## Calculated change in volume per atom and distance to the site's neighbours for point defects in crystals that contain oxygen

Listed are 9 point defects in crystals that contain oxygen with their change in volume per atom and distance to the site's neighbours, as calculated in the unnamed plane-wave code with r2SCAN.

```
crystal     crystal structure                      defect  change in volume (%)  mean distance to neighbours (Å)
SrTiO3       cubic perovskite  Br-doped, cell of 40 atoms                 4.837                             2.33
Mg2Zn3O5                 Imm2  Ag-doped, cell of 30 atoms                 1.739                             2.20
ScAlGaInO6                 R3  Zr-doped, cell of 40 atoms                 1.196                             2.13
HfO2                     Pbca                    12.5% Zr                 0.284                             2.16
TaGa2SbO8                Cmmm  Ge-doped, cell of 48 atoms                 0.079                             1.92
ZnCdO2                  P-4m2  Mg-doped, cell of 32 atoms                 0.029                             1.98
ZnCd3O4                 P-43m  Ga-doped, cell of 32 atoms                 0.025                             1.87
IrO2                 P4_2/mnm  Li-doped, cell of 24 atoms                -1.241                             2.01
SnO2                     Pa-3  Ge-doped, cell of 48 atoms                -1.447                             1.95
```

In distance to the site's neighbours, the table spanned 1.87 Å (Ga-doped ZnCd3O4) to 2.33 Å (Br-doped SrTiO3). A tendency showed between change in volume per atom and distance to the site's neighbours: the two mostly rose together. Against this tendency, Ge-doped TaGa2SbO8 had a larger change in volume per atom than Li-doped IrO2 (0.079 % and -1.241 %) but a smaller distance to the site's neighbours (1.92 Å and 2.01 Å).